# Volume per atom, formation energy, elastic constant C13 and minimum optical phonon frequency for crystals that contain oxygen

11 crystals that contain oxygen, volume per atom, formation energy, elastic constant C13 and minimum optical phonon frequency. All values calculated with MACE-MPA-0+D3(BJ) in MACE.

| crystal | structure | volume per atom (Å³) | formation energy (eV/atom) | C13 (GPa) | min. optical phonon at Γ (cm⁻¹) |
|---|---|---|---|---|---|
| NaTaO3 | P4/mbm | 12.032 | -2.857 | 67.8 | 53.67 |
| AlInCdO4 | R3m | 12.434 | -2.091 | 113.3 | 70.78 |
| Sr2HfPbO6 | P4/m | 14.334 | -2.783 | 89.1 | -38.38 |
| RbNaSeO4 | P-3m1 | 16.318 | -1.555 | 8.8 | -39.34 |
| NaLaZr2O6 | P4/mmm | 14.147 | -3.314 | 108.9 | -91.45 |
| La2LuYO6 | P3m1 | 14.629 | -3.696 | 88.1 | 55.70 |
| Cs2Zn3N2O | P6/mmm | 28.355 | -0.023 | 0.7 | -130.93 |
| ScAlIn2O6 | R3 | 11.451 | -2.605 | 109.1 | 137.15 |
| LaLuSc2O6 | R3 | 12.999 | -3.777 | 84.0 | 110.26 |
| TiSiO4 | I4_1md | 9.150 | -3.003 | 181.9 | 153.79 |
| LuGaO3 | R32 | 11.612 | -2.922 | 126.5 | 123.74 |

As a tendency, volume per atom is smaller in crystals whose elastic constant C13 is higher. The tendency does not hold for Sr2HfPbO6 and NaTaO3. Although the elastic constant C13 of Sr2HfPbO6 (89.1 GPa) is higher than that of NaTaO3 (67.8 GPa), its volume per atom (14.334 Å³) is larger than that of NaTaO3 (12.032 Å³). The elastic constant C13 of TiSiO4, 181.9 GPa, is the highest in the table. That of Cs2Zn3N2O, 0.7 GPa, is the lowest. Sign convention: imaginary phonon frequencies are reported as negative. Their presence marks the structure as unstable in this form.